## A table of maximum atomic spin moment and gap between filled and empty levels for point defects in crystals that contain nitrogen

I calculated the maximum atomic spin moment and gap between filled and empty levels of 7 point defects in crystals that contain nitrogen with mBJ. The program used was VASP. The results are collected in the table. The atomic positions and cells were relaxed with LDA beforehand.

```
crystal   crystal structure                                      defect  max. spin moment of an atom (μB)  gap between filled and empty levels (eV)
Si3N4                  P31c                  Sb-doped, cell of 28 atoms                             0.243                                      0.95
Al5GaN6                  Cm  Al vacancy (site 5 of 5), cell of 35 atoms                             0.505                                      0.91
Si2GeN4                  Pm  Ge vacancy (site 2 of 2), cell of 27 atoms                             0.628                                      0.64
Si3Ge3N8                 R3                  Sb-doped, cell of 28 atoms                             0.213                                      0.57
ScAl5N6                  R3   N vacancy (site 2 of 4), cell of 23 atoms                             0.306                                      0.54
ScAlInN3               P3m1                Al vacancy, cell of 23 atoms                             0.456                                      0.00
HfSi2N4                  Pm                                      25% Ga                             0.483                                      0.00
```

I could not find a clear trend between the maximum atomic spin moment and the gap between filled and empty levels in this table.